The density of states near the Fermi level and work function below are computed values. We got them with vdW-DF-cx in SIESTA, for 6 films that contain nitrogen. Before these runs, the structures had already been relaxed, using PBE.

```
crystal        crystal structure    film  DOS within 0.2 eV of the Fermi level (states/eV per atom)  work function (eV)
NbN(11-20)             NiAs type   4.5 Å                                                        0.8               3.741
CoN(110)             zinc blende   6.0 Å                                                        0.8               5.069
MoN(11-20)              P6_3/mmc   7.1 Å                                                        0.6               4.163
TiMoN2(10-10)              P-3m1   5.0 Å                                                        0.5               4.180
Hf5CN4(110)                 I4/m  15.3 Å                                                        0.3               2.308
Zr2HfCN2(001)               Immm  19.6 Å                                                        0.3               2.143
```

Now compare the work function with the density of states near the Fermi level. A larger work function mostly comes with a higher density of states near the Fermi level. The trend isn't perfect. Compare TiMoN2(10-10) with NbN(11-20). Work function: 4.180 eV and 3.741 eV. Density of states near the Fermi level: 0.5 states/eV per atom and 0.8 states/eV per atom. So TiMoN2(10-10) has the larger work function, but its density of states near the Fermi level is lower.